Listed here are 9 crystals with the rock-salt structure together with their mean nearest-neighbour distance, phonon-limited resistivity at 300 K and density of states near the Fermi level, which were obtained from PBEsol calculations in ABINIT 10.8.3.

```
crystal	mean nearest-neighbour distance (Å)	resistivity from phonons at 300 K (μΩ cm)	DOS within 0.2 eV of the Fermi level (states/eV per atom)
SnP	2.760	7.5	0.32
SnAs	2.858	8.1	0.31
HfB	2.397	8.4	0.54
ScP	2.627	12.2	0.13
TiC	2.147	12.9	0.15
HfC	2.305	13.7	0.14
ZrC	2.335	16.7	0.15
YSb	3.058	18.3	0.15
YAs	2.874	20.5	0.12
```

There is a general tendency for the phonon-limited resistivity at 300 K to be lower where the density of states near the Fermi level is higher. This does not hold for ZrC compared with ScP. With a higher density of states near the Fermi level, 0.15 states/eV per atom versus 0.13 states/eV per atom, ZrC nonetheless has a higher phonon-limited resistivity at 300 K, 16.7 μΩ cm versus 12.2 μΩ cm. At the upper end of the range of density of states near the Fermi level lies HfB with 0.54 states/eV per atom, and at the lower end YAs with 0.12 states/eV per atom.